Crystals of three elements and their band gaps

The numbers below are calculated, not measured. They give band gaps for 9 crystals of three elements, from rev-vdW-DF2 runs in Quantum ESPRESSO. The mean atomic mass follows from the formula alone. The calculations don't give it.

```
crystal    structure  band gap (eV)  mean atomic mass (u)
B8PN7           Fmm2           2.10                  13.5
AlBN2            R32           1.67                  16.5
GeSnO2          Pmm2           0.67                  55.8
MoSnS4          C2/m           0.00                  57.1
SrSnS3           R3m           0.32                  60.5
Sn2AsBr         Amm2           0.00                  98.1
Mo2Te3S           Cm           0.57                 101.1
Sn3Te2Se4      P-3m1           0.00                 103.0
PtMoTe4         C2/m           0.00                 133.6
```

I split the table. The 5 crystals that contain tin average 0.20 eV in band gap. The remaining ones average 1.08 eV. Crystals with a higher mean atomic mass mostly have a smaller band gap. It's a tendency, not a rule. Compare Mo2Te3S with MoSnS4. Mo2Te3S has a higher mean atomic mass (101.1 u against 57.1 u). Its band gap, though, is larger: 0.57 eV against 0.00 eV.